The table below lists 8 point defects in crystals that contain magnesium together with their maximum shift of a host atom, outward shift of the neighbours and defect formation energy, all of which were calculated with WC in SIESTA.

\begin{tabular}{lrrrrr}
\hline
crystal & crystal structure & defect & max. shift of a host atom (Å) & mean outward shift of neighbours (Å) & defect formation energy (eV) \\
\hline
LiMg2Pt & R-3m & Mg-on-Li antisite, +2\% biaxial strain in the (111) plane, cell of 32 atoms & 0.080 & 0.07 & 0.30 \\
MgCdTe2 & P3m1 & Cd-on-Mg antisite, cell of 36 atoms & 0.026 & 0.02 & 1.05 \\
Mg2Ge & antifluorite & Ge-on-Mg antisite, cell of 24 atoms & 0.011 & 0.01 & 0.71 \\
Mg3Zn2CdO6 & P3m1 & Zn-on-Mg antisite (site 2 of 3), cell of 36 atoms & 0.027 & -0.01 & 2.35 \\
MgZnO2 & P4/mmm & Mg-on-Zn antisite, −0.75\% biaxial strain in the (001) plane, cell of 32 atoms & 0.027 & -0.02 & -2.67 \\
MgZn2O3 & C2/m & O vacancy (site 2 of 4), cell of 23 atoms & 0.218 & -0.05 & 5.15 \\
Mg2ZnCdTe4 & Cm & Te vacancy (next to 1 Cd, 2 Mg and 1 Zn), cell of 31 atoms & 1.343 & -0.22 & 3.05 \\
MgCd2S3 & P3m1 & S vacancy (next to 4 Cd), cell of 23 atoms & 0.729 & -0.40 & 3.20 \\
\hline
\end{tabular}

The defect formation energy ranges from −2.67 eV for the Mg-on-Zn antisite in MgZnO2 up to 5.15 eV for the O vacancy in MgZn2O3, so these two crystals mark the lowest and the highest defect formation energy in the table. A general trend links the two properties, in that a larger outward shift of the neighbours usually comes with a lower defect formation energy. The Cd-on-Mg antisite in MgCdTe2 and the Mg-on-Zn antisite in MgZnO2 run against this tendency. The Cd-on-Mg antisite in MgCdTe2 has the larger outward shift of the neighbours (0.02 Å against −0.02 Å), while its defect formation energy of 1.05 eV is higher than the −2.67 eV of the Mg-on-Zn antisite in MgZnO2.

All defects are taken to be neutral, and the energies are given for atoms exchanged with the pure elements.